# Calculated bulk modulus, Fermi velocity, Young's modulus and elastic constant C11 for crystals of two elements

For 7 crystals of two elements, I calculated the bulk modulus, Fermi velocity, Young's modulus and elastic constant C11 with PBE in GPAW 26.7.0, and the results are in the table below.

```
crystal     structure  bulk modulus (GPa)  mean Fermi velocity (×10⁵ m/s)  Young's modulus (GPa)  C11 (GPa)
ZnAg3      Cu3Au type               91.27                          11.660                  73.44        110
Ga2Au    antifluorite               71.55                          11.318                  48.19         86
AgPb        CsCl type               53.67                          10.868                  19.23         57
LaS         rock salt               80.98                           6.799                 103.32        193
ScAl        CsCl type               76.79                           4.542                 104.94         92
ZrHf             R-3m               96.72                           4.395                 102.59        161
CuRu        CsCl type              215.27                           3.687                 171.25        227
```

Where the Fermi velocity is higher, the Young's modulus tends to be lower. ZnAg3 doesn't follow this. Its Fermi velocity is higher than that of AgPb (11.660 ×10⁵ m/s against 10.868 ×10⁵ m/s), yet its Young's modulus, 73.44 GPa, is higher than the 19.23 GPa of AgPb. Looking at Fermi velocity, ZnAg3 comes out highest at 11.660 ×10⁵ m/s and CuRu lowest at 3.687 ×10⁵ m/s.